Below, the defect formation energy and maximum gap near the Fermi level of 10 point defects in crystals that contain selenium are shown. These values were obtained from rVV10 calculations in the unnamed code.

```
crystal	crystal structure	defect	defect formation energy (eV)	max. gap near the Fermi level (eV)
Mo2SeS3	Pm	Mo vacancy (next to 4 S and 2 Se), cell of 35 atoms	5.93	0.47
W2Mo2Se3S5	P3m1	S vacancy (site 4 of 5), cell of 35 atoms	3.32	0.23
Ge4TeSe2S	Pm	Se vacancy (site 2 of 2), cell of 31 atoms	2.23	0.36
Bi2Sb2Te3Se3	R3m	Se vacancy (site 2 of 3), cell of 29 atoms	2.02	0.23
Ge3SnSe3S	Pm	S-on-Ge antisite (site 2 of 3), cell of 32 atoms	1.48	0.55
WMoTe2Se2	P-6m2	W-on-Mo antisite, cell of 24 atoms	0.61	0.65
GeSnSe2	Pmc2_1	Ge-on-Sn antisite, cell of 32 atoms	0.42	0.68
Ga8Se5S3	P3m1	Se-on-S antisite (site 1 of 3), cell of 48 atoms	0.31	0.50
Al3Ga5Se4S4	P3m1	Al-on-Ga antisite (site 2 of 5), cell of 48 atoms	-0.40	0.75
W4Te7Se	P3m1	Se-on-Te antisite (site 6 of 7), cell of 36 atoms	-0.66	0.48
```

The defect formation energy ranges from -0.66 eV for the Se-on-Te antisite in W4Te7Se to 5.93 eV for the Mo vacancy in Mo2SeS3. When the crystals are compared, a larger maximum gap near the Fermi level is usually matched by a lower defect formation energy. Against this tendency, the defect formation energy of the W-on-Mo antisite in WMoTe2Se2 (0.61 eV) is higher than that of the Se-on-Te antisite in W4Te7Se (-0.66 eV), although the W-on-Mo antisite in WMoTe2Se2 has a larger maximum gap near the Fermi level (0.65 eV against 0.48 eV). A further exception is given by the Mo vacancy in Mo2SeS3 and the Se vacancy in Bi2Sb2Te3Se3. The maximum gap near the Fermi level of the Mo vacancy in Mo2SeS3 is larger, 0.47 eV compared with 0.23 eV. Its defect formation energy, however, is higher: 5.93 eV for the Mo vacancy in Mo2SeS3, 2.02 eV for the Se vacancy in Bi2Sb2Te3Se3. The defects carry no charge. Energies are stated for exchange of atoms with the pure elements.